For 8 chlorine-doped crystals that contain selenium, the change in volume per atom, distance to the site's neighbours and substitution energy were calculated with PET-OMat-S+D3(BJ), using UPET 0.3.1. The results are gathered in the table below.

```
crystal,crystal structure,defect,change in volume (%),mean distance to neighbours (Å),substitution energy (eV)
SrSe,rock salt,"Cl-doped, cell of 32 atoms",-0.6,3.16,-0.3
BiSb3Te5Se,R3m,"Cl-doped, cell of 40 atoms",0.6,2.93,-0.7
Se,P3_221,"Cl-doped, cell of 27 atoms",-1.2,2.79,-0.2
SnSeS,P3m1,"Cl-doped, cell of 24 atoms",0.6,2.79,-0.5
InSe,P-6m2,"Cl-doped, cell of 32 atoms",0.4,2.74,-0.3
In4Se3S,P3m1,"Cl-doped, cell of 32 atoms",1.1,2.73,0.0
Pt3SnSe2S6,P3m1,"Cl-doped, cell of 36 atoms",0.0,2.51,0.2
Mo2Se3S,Pmn2_1,"Cl-doped, cell of 24 atoms",-0.4,2.47,0.0
```

There is a tendency in the table for the substitution energy to be lower where the distance to the site's neighbours is larger. We should not read too much into this tendency. For Cl-doped SrSe the distance to the site's neighbours is 3.16 Å and for Cl-doped SnSeS it is 2.79 Å, so Cl-doped SrSe has the larger distance to the site's neighbours. Its substitution energy, however, is higher, at -0.3 eV against -0.5 eV. If we take the 4 crystals that contain sulfur, their mean substitution energy is -0.1 eV. For the remaining crystals it is -0.4 eV.

The defects are neutral, and their energies refer to atoms exchanged with the pure elements.